Calculations with PBE in ABINIT gave the lattice parameter a and formation energy shown here for 8 crystals of space group P-42m. The mean atomic mass is not a calculated result. It follows from the chemical formula.

| crystal | mean atomic mass (u) | a (Å) | formation energy (eV/atom) |
|---|---|---|---|
| Li2HgI4 | 103.2 | 6.54 | -0.9565 |
| BaLi2I4 | 94.1 | 6.56 | -1.5177 |
| In2CdSe4 | 94.0 | 5.90 | -0.5765 |
| CaLi2I4 | 80.2 | 6.53 | -1.4575 |
| Li2MgI4 | 78.0 | 6.52 | -1.2650 |
| Sc2CdSe4 | 74.0 | 5.97 | -1.1968 |
| YAl2GaN4 | 33.6 | 4.64 | -1.0021 |
| ScAl2GaN4 | 28.1 | 4.55 | -1.1435 |

Where the lattice parameter a is larger, the mean atomic mass is mostly higher as well. An exception is Li2MgI4: its lattice parameter a is larger than that of In2CdSe4 (6.52 Å against 5.90 Å), but its mean atomic mass is lower (78.0 u against 94.0 u).